Crystals that contain aluminium: minimum direct gaps

Please find below the minimum direct gaps of 7 crystals that contain aluminium, which I calculated with RPBE in SIESTA 5.4.2. Before these calculations, the structures were relaxed with PBE. The mean atomic mass follows from the formula alone and was not calculated.

```
crystal     structure  mean atomic mass (u)  minimum direct gap (eV)
Sc2AlN3        I4/mmm                 26.49                     0.46
AlGa5In2N8       P3m1                 44.83                     0.68
Y5Al2N7          R-3m                 42.61                     0.80
Sc5Al2N7         R-3m                 26.91                     1.15
BaTiAl2O6         R32                 33.52                     1.72
BaHfAl2O6         R32                 46.58                     3.28
LuAlO3           C2/m                 49.99                     4.27
```

Of the crystals in the table, LuAlO3 has the largest minimum direct gap, at 4.27 eV, and Sc2AlN3 has the smallest minimum direct gap, at 0.46 eV. There is a general tendency for the mean atomic mass to be higher where the minimum direct gap is larger. This does not hold for Sc5Al2N7 and AlGa5In2N8. The minimum direct gap of Sc5Al2N7 is larger, at 1.15 eV against 0.68 eV, but its mean atomic mass is lower, at 26.91 u against 44.83 u. The mean minimum direct gap is 3.09 eV for the 3 crystals that contain oxygen, against 0.77 eV for the rest.